**Calculated effective electron mass, effective hole mass and minimum direct gap of crystals that contain oxygen**

For each of 7 crystals that contain oxygen, effective electron mass, effective hole mass and minimum direct gap are given. These were obtained with LDA, run in VASP. The geometries used here come from an earlier relaxation with PBE.

\begin{tabular}{lrrrr}
\hline
crystal & structure & electron mass (mₑ) & hole mass (mₑ) & minimum direct gap (eV) \\
\hline
Li2TaPO6 & R-3 & 1.20 & 3.4 & 3.80 \\
Na2SO & P31m & 0.46 & 2.7 & 1.36 \\
ZrHf3O8 & P1 & 1.92 & 1.9 & 4.19 \\
Y2GaInO6 & P-6m2 & 0.36 & 1.2 & 2.40 \\
BaHfAl2O6 & R32 & 0.52 & 1.1 & 3.02 \\
Y2SO2 & P-3m1 & 0.67 & 1.0 & 3.14 \\
CaHfAl2O6 & R32 & 0.69 & 0.9 & 3.69 \\
\hline
\end{tabular}

A tendency is seen: as the effective electron mass rises, the minimum direct gap mostly rises with it. Against this trend, the minimum direct gap of Na2SO (1.36 eV) is smaller than that of Y2GaInO6 (2.40 eV), even though the effective electron mass of Na2SO (0.46 mₑ) is larger than that of Y2GaInO6 (0.36 mₑ). A mean minimum direct gap of 3.63 eV is found for the 3 crystals that contain hafnium, against 2.67 eV for the rest. Of all entries, ZrHf3O8 has the largest minimum direct gap (4.19 eV) and Na2SO the smallest (1.36 eV).